We calculated the mean nearest-neighbour distance, lattice parameter b and formation energy of 10 crystals of space group Pm that contain nitrogen with LDA, using CP2K 2026.2. The results are listed below.

| crystal | mean nearest-neighbour distance (Å) | b (Å) | formation energy (eV/atom) |
|---|---|---|---|
| In6As4PN | 2.45 | 4.1119 | -0.13 |
| Ga6As4PN | 2.25 | 3.8203 | -0.31 |
| Al6As4PN | 2.24 | 3.7995 | -0.58 |
| AlIn3AsN3 | 2.08 | 3.6330 | -0.36 |
| Y3AlGa3InN8 | 2.00 | 3.4173 | -1.11 |
| AlGaIn2N4 | 1.95 | 3.3104 | -0.65 |
| ScAl2InN4 | 1.93 | 3.2631 | -1.39 |
| ScAlGa2N4 | 1.92 | 3.2153 | -1.30 |
| Al2GaAsN4 | 1.90 | 3.0836 | -0.81 |
| ZrSi2GeSn2N8 | 1.82 | 3.1448 | -0.78 |

Of all entries, In6As4PN has the largest lattice parameter b (4.1119 Å) and Al2GaAsN4 the smallest lattice parameter b (3.0836 Å). The lattice parameter b and the mean nearest-neighbour distance tend to rise together: a larger lattice parameter b usually comes with a larger mean nearest-neighbour distance. The tendency does not hold for ZrSi2GeSn2N8 and Al2GaAsN4. Although ZrSi2GeSn2N8 has a larger lattice parameter b (3.1448 Å against 3.0836 Å), its mean nearest-neighbour distance of 1.82 Å is smaller than the 1.90 Å of Al2GaAsN4. The 3 crystals that contain phosphorus have a mean lattice parameter b of 3.9106 Å, the others a mean of 3.2954 Å.